Here we compare maximum atomic spin moment, formation energy and volume per atom for 18 crystals that contain iron. The values come from calculations with PBE, run in VASP. Mean atomic mass needs no calculation. The formula alone gives it.

```
crystal              max. spin moment of an atom (μB)  formation energy (eV/atom)  mean atomic mass (u)  volume per atom (Å³)
Ca2Fe6P5 (I4/mmm)                                 0.5                       -0.72                  43.9                  13.9
LaFe2BiO6 (R3)                                    3.7                       -1.83                  55.6                  12.6
Fe8Co7Pd (P4/mmm)                                 2.9                       -0.05                  60.4                  11.8
Lu3Fe13C2 (P6/mmm)                                2.3                       -0.12                  70.8                  12.8
La2AlFe3Si (P2_1/c)                               2.0                       -0.21                  71.5                  20.3
Fe6Sn5B2 (Amm2)                                   1.4                        0.00                  73.1                  14.8
EuFe2AsP (I4mm)                                   6.5                       -0.77                  73.9                  16.1
HfTiFe4 (P-3m1)                                   1.8                       -0.31                  75.0                  13.5
Y6FeNi (Pmc2_1)                                   0.2                       -0.12                  81.0                  26.0
HfNbFe4 (F-43m)                                   1.7                       -0.24                  82.5                  13.6
FeWB (Fmmm)                                       1.9                       -0.14                  83.5                  11.1
Cd3FeNi2 (Fd-3m)                                  2.9                        0.00                  85.1                  15.9
LaZnFe (Pm)                                       2.2                        0.03                  86.7                  20.3
Sc2In9Fe3 (Ama2)                                  2.1                        0.01                  92.2                  20.7
HfFeNi (P-4m2)                                    1.7                       -0.38                  97.7                  13.9
SrFeRu2Sn6 (Cmcm)                                 1.5                       -0.20                 105.8                  23.1
Lu2In3Fe (P6_3/mmc)                               2.4                       -0.25                 125.0                  23.2
LaFePtSn2 (I-4m2)                                 2.5                       -0.49                 125.5                  22.9
```

The largest maximum atomic spin moment belongs to EuFe2AsP (6.5 μB). The smallest maximum atomic spin moment belongs to Y6FeNi (0.2 μB). In this table, volume per atom and maximum atomic spin moment show no clear relation. EuFe2AsP and Cd3FeNi2 have nearly the same volume per atom, 16.1 Å³ and 15.9 Å³. Their maximum atomic spin moment differs clearly: 6.5 μB against 2.9 μB.